## Crystals of space group Pm that contain sulfur and their maximum zone-centre phonon frequency without LO shift and formation energy

The table lists the maximum zone-centre phonon frequency without LO shift and formation energy of 16 crystals of space group Pm that contain sulfur. We calculate all values with PET-OMAD-S in UPET 0.3.1.

```
crystal      max. phonon at Γ, no LO shift (cm⁻¹)  formation energy (eV/atom)
Pb6Te2Se3S                                    164                       -0.47
Pb4Te2SeS                                     189                       -0.38
Cd2Pb6Se5S3                                   200                       -0.52
Ge6Te2Se3S                                    221                       -0.19
Zn2Hg2Te3S                                    242                       -0.26
Cd6Te3Se2S                                    258                       -0.47
Cd4TeSeS2                                     267                       -0.52
Zn3HgTeSe2S                                   267                       -0.47
Hg2Pb6Se5S3                                   293                       -0.43
Mg2Zn2Te3S                                    313                       -0.64
Zn2Pb6Se5S3                                   317                       -0.52
Mg6Te3Se2S                                    322                       -1.03
MgZn2CdS4                                     370                       -0.90
TaNbS5                                        415                       -0.68
Ag6AsPS8                                      498                       -0.14
KAuH2S2                                      2494                       -0.37
```

The formation energy ranges from -1.03 eV/atom for Mg6Te3Se2S up to -0.14 eV/atom for Ag6AsPS8. The formation energy does not follow the maximum zone-centre phonon frequency without LO shift in any clear way here. For the formation energy, we find a mean of -0.86 eV/atom among the 3 crystals that contain magnesium and a mean of -0.42 eV/atom among the others.